Here we compare 13 point defects in crystals that contain sulfur by their distance to the site's neighbours and change in volume per atom. All values come from calculations with LDA in the unnamed code.

```
crystal      crystal structure                                                               defect  mean distance to neighbours (Å)  change in volume (%)
Cd7Te2S5                   R3m                                           Sb-doped, cell of 42 atoms                            2.685                -0.296
Hg6TeSe3S2                P3m1                                            N-doped, cell of 48 atoms                            2.129                -1.676
Hg8Te2Se3S3               P3m1                                           As-doped, cell of 48 atoms                            2.517                -0.208
MnZnS2                  P4/mmm                                           Fe-doped, cell of 32 atoms                            2.403                -0.551
TaAu3Te2S2                Cmm2  Br-doped, −0.8% biaxial strain in the (010) plane, cell of 32 atoms                            2.766                 0.541
NbPbS2                P6_3/mmc                                            I-doped, cell of 32 atoms                            2.730                 1.926
In4SeS5                     C2                                           Ge-doped, cell of 40 atoms                            2.544                -0.420
MgSnTeS                    R3m                                           Se-doped, cell of 52 atoms                            2.724                 0.466
GeSnSeS3                  C2/m                                           Cl-doped, cell of 24 atoms                            2.733                 0.416
W2Se3S                    P3m1                                           Sb-doped, cell of 24 atoms                            2.731                 1.010
Cu2SnS3                     Cc                                                              5.56% P                            2.335                -0.098
Zr2SN2                P6_3/mmc                                           Sb-doped, cell of 40 atoms                            3.026                 2.111
InPS4                      I-4                                           Si-doped, cell of 48 atoms                            2.112                -0.133
```

- The change in volume per atom ranges from -1.676 % for N-doped Hg6TeSe3S2 to 2.111 % for Sb-doped Zr2SN2.
- The change in volume per atom and the distance to the site's neighbours tend to rise together: a larger change in volume per atom usually comes with a larger distance to the site's neighbours.
- The tendency does not hold for Cu2SnS3 with 5.56% P and Sb-doped Cd7Te2S5. Although Cu2SnS3 with 5.56% P has a larger change in volume per atom (-0.098 % against -0.296 %), its distance to the site's neighbours is smaller than that of Sb-doped Cd7Te2S5 (2.335 Å against 2.685 Å).
- The comparison of Si-doped InPS4 with Fe-doped MnZnS2 shows the same kind of departure. With -0.133 % against -0.551 %, Si-doped InPS4 has the larger change in volume per atom, but its distance to the site's neighbours of 2.112 Å is smaller than that of Fe-doped MnZnS2, which is 2.403 Å.